The table lists volume per atom, density and lattice parameter c for 6 crystals of space group C2/m that contain nickel, calculated with r2SCAN+rVV10 in VASP. Unlike the other columns, the mean atomic mass does not come from the calculations but from the formula.

```
crystal    volume per atom (Å³)  mean atomic mass (u)  density (g/cm³)   c (Å)
NiPS4                    18.965                 36.32             3.18  5.9040
NiPS3                    18.445                 37.17             3.35  6.6218
V2NiS4                   14.562                 41.26             4.71  5.8187
Co2NiS4                  13.859                 43.54             5.22  5.7467
FeCo2Ni                  10.885                 58.10             8.86  4.3516
NiH12N6O4                 7.825                  9.51             2.02  5.7581
```

The data show a tendency for lattice parameter c to increase with volume per atom: entries with a larger volume per atom mostly have a larger lattice parameter c. The tendency does not hold for NiPS4 compared with NiPS3. With volume per atom values of 18.965 Å³ and 18.445 Å³, their lattice parameters c are 5.9040 Å and 6.6218 Å, so the lattice parameter c of NiPS4 is smaller.